**Computed minimum direct gap, effective hole mass and effective electron mass: crystals that contain oxygen**

For 8 crystals that contain oxygen, minimum direct gap, effective hole mass and effective electron mass were calculated with TASK, using GPAW. Structures had been relaxed with PBE before these calculations. The mean atomic mass is not a calculated result. It follows from the formula.

```
crystal,minimum direct gap (eV),hole mass (mₑ),electron mass (mₑ),mean atomic mass (u)
ZrHfPb2O6 (P4mm),3.74,0.72,0.36,78.0
HfSnO4 (Cmmm),3.66,1.78,0.38,60.2
Zn3CdO4 (Cm),1.54,0.68,0.22,46.6
ZnSnO3 (R3c),2.43,2.29,0.25,46.4
ZrSnO4 (Cmmm),3.42,1.94,0.42,45.7
GeSnO4 (Cmmm),2.04,1.30,0.23,42.6
SnSiO4 (Cmmm),3.54,1.41,0.32,35.1
ZnBeO2 (I-42d),4.03,1.32,0.40,26.6
```

A larger minimum direct gap is mostly found in crystals whose effective electron mass is larger. The trend fails for ZrSnO4 against ZrHfPb2O6. Effective electron mass: 0.42 mₑ and 0.36 mₑ. Minimum direct gap: 3.42 eV and 3.74 eV. So ZrSnO4 has the larger effective electron mass, yet its minimum direct gap is smaller. ZrSnO4 has the largest effective electron mass in the table, 0.42 mₑ, and Zn3CdO4 the smallest, 0.22 mₑ.